The table lists the band gaps of 9 crystals of space group Pn-3m that contain oxygen, calculated with r2SCAN+rVV10 in VASP. These calculations were performed on structures previously relaxed with r2SCAN. The mean atomic mass in the table was obtained from the chemical formula and was not a result of the calculations.

| crystal | mean atomic mass (u) | band gap (eV) |
|---|---|---|
| Cu2O | 48 | 0.76 |
| Rb3LiO2 | 49 | 1.36 |
| Ag2O | 77 | 0.22 |
| In2O | 82 | 0.00 |
| Na3LiO2 | 18 | 3.07 |
| LiCu3O2 | 38 | 0.00 |
| K3LiO2 | 26 | 1.96 |
| Hg2O | 139 | 0.00 |
| LiAg3O2 | 60 | 0.00 |

The band gap fell steadily down the group, as shown by the series Na3LiO2 3.07 eV, K3LiO2 1.96 eV, Rb3LiO2 1.36 eV. On the whole, the mean atomic mass and the band gap moved in opposite directions: crystals whose mean atomic mass was higher mostly had a smaller band gap.

Compared with LiCu3O2, Ag2O had a higher mean atomic mass (77 u against 38 u) but a larger band gap (0.22 eV against 0.00 eV), contrary to the trend. The mean band gap was 1.28 eV among the 5 crystals that contain lithium and 0.24 eV among those that did not.